The table below lists the band gaps of 14 crystals of space group Cmmm, calculated with HSE06@PBE in GPAW. Before these calculations, the structures had been relaxed with a different method, r2SCAN. Mean atomic masses were taken from the formulas, not from the calculations.

| crystal | band gap (eV) | mean atomic mass (u) |
|---|---|---|
| Bi4TeSeO4 | 0.71 | 111 |
| Mg3ZnTe4 | 0.74 | 81 |
| Mg6Te5Se | 1.18 | 72 |
| CsAsBr4 | 2.51 | 88 |
| CsAsCl4 | 2.88 | 58 |
| Ba4SnPbO8 | 3.21 | 72 |
| NbAlO4 | 3.39 | 31 |
| HfGeO4 | 3.44 | 53 |
| HfGe3O8 | 3.75 | 44 |
| SrZr2PbO6 | 4.20 | 57 |
| SiGe3O8 | 4.28 | 31 |
| YNbO4 | 4.29 | 41 |
| Lu3NbO7 | 4.72 | 66 |
| La2LuAl3O9 | 5.04 | 45 |

Compare the mean atomic mass and band gap columns: a higher mean atomic mass tends to go with a smaller band gap. One pair that goes against it is Lu3NbO7 (mean atomic mass 66 u, band gap 4.72 eV) and NbAlO4 (mean atomic mass 31 u, band gap 3.39 eV). Lu3NbO7 has the higher mean atomic mass, yet its band gap is larger. La2LuAl3O9 is another exception: its mean atomic mass is higher than that of SiGe3O8 (45 u against 31 u), yet its band gap is larger (5.04 eV against 4.28 eV).